# Computed mean nearest-neighbour distance, work function and surface energy across films with (110) faces

Calculated with PBEsol in SIESTA 5.4.2, the mean nearest-neighbour distance, work function and surface energy of 15 films with (110) faces are collected in the table below.

| crystal | crystal structure | film | mean nearest-neighbour distance (Å) | work function (eV) | surface energy (J/m²) |
|---|---|---|---|---|---|
| CoNiSiGe(110) | Pmc2_1 | 8.4 Å | 2.26 | 4.45 | 1.97 |
| TaAlNiRu(110) | P4mm | 8.4 Å | 2.52 | 4.29 | 2.24 |
| LiCuPd2(110) | Heusler | 6.4 Å | 2.50 | 4.47 | 1.60 |
| CdO(110) | rock salt | 9.9 Å | 2.28 | 4.77 | 1.60 |
| LuAu(110) | CsCl type | 14.8 Å | 2.94 | 3.09 | 1.44 |
| ZrTiN2(110) | P4/mmm | 8.9 Å | 2.12 | 2.16 | 1.58 |
| LiAg2Sn(110) | Heusler | 9.3 Å | 2.78 | 4.03 | 0.86 |
| TiZn(110) | CsCl type | 13.2 Å | 2.68 | 4.13 | 2.41 |
| MgPd(110) | CsCl type | 4.5 Å | 2.68 | 3.61 | 1.32 |
| ScAg(110) | CsCl type | 12.0 Å | 2.86 | 3.11 | 1.45 |
| PtSn4(110) | Ccce | 11.2 Å | 2.73 | 4.06 | 0.82 |
| AlCoCu(110) | half-Heusler | 3.9 Å | 2.38 | 4.11 | 1.60 |
| AlRu(110) | CsCl type | 4.2 Å | 2.59 | 4.64 | 2.82 |
| Cu(110) | fcc | 6.3 Å | 2.46 | 4.24 | 2.36 |
| LiLu2Pt(110) | Heusler | 7.2 Å | 2.87 | 3.03 | 1.35 |

Of all entries, AlRu(110) reaches the highest surface energy (2.82 J/m²) and PtSn4(110) the lowest (0.82 J/m²). Crystals with a larger work function mostly have a higher surface energy as well. Compare PtSn4(110) with ZrTiN2(110): the work function is 4.06 eV against 2.16 eV, while the surface energy is 0.82 J/m² against 1.58 J/m², so PtSn4(110) has the lower surface energy despite the larger work function. TiZn(110) and PtSn4(110) match closely in work function (4.13 eV, 4.06 eV) yet not in surface energy (2.41 J/m², 0.82 J/m²). A mean surface energy of 2.22 J/m² holds for the 3 crystals that contain aluminium. The remaining ones average 1.56 J/m².